For 6 point defects in crystals that contain phosphorus, I calculated the maximum gap near the Fermi level, maximum atomic spin moment and defect formation energy with PBEsol in VASP 6.6.1, and the results are in the table below.

```
crystal     crystal structure                                                                      defect  max. gap near the Fermi level (eV)  max. spin moment of an atom (μB)  defect formation energy (eV)
AlP                      Pa-3                                                 P vacancy, cell of 31 atoms                                 0.6                               0.0                           2.2
Na6AsPS8                  P-4                            As-on-S antisite (next to 1 P), cell of 32 atoms                                 0.6                               0.3                           2.5
KNiPS4               P4_2/mnm                                                 K vacancy, cell of 27 atoms                                 1.0                               0.2                           3.1
Al5As3P2                   Cm                                  As vacancy (site 1 of 3), cell of 29 atoms                                 0.6                               0.0                           3.9
AlPO4                     I-4  Cu interstitial, −1.5% biaxial strain in the (001) plane, cell of 49 atoms                                 1.2                               0.3                           4.1
CaTi4P6O24                R-3                                  Ti vacancy (site 1 of 2), cell of 34 atoms                                 2.3                               0.5                          17.2
```

On the whole, the maximum gap near the Fermi level rises with the defect formation energy in this table. The As vacancy in Al5As3P2 doesn't follow this. Its defect formation energy is higher than that of the K vacancy in KNiPS4 (3.9 eV against 3.1 eV), yet its maximum gap near the Fermi level, 0.6 eV, is smaller than the 1.0 eV of the K vacancy in KNiPS4.

The defects are neutral, and their energies are for atoms exchanged with the pure elements.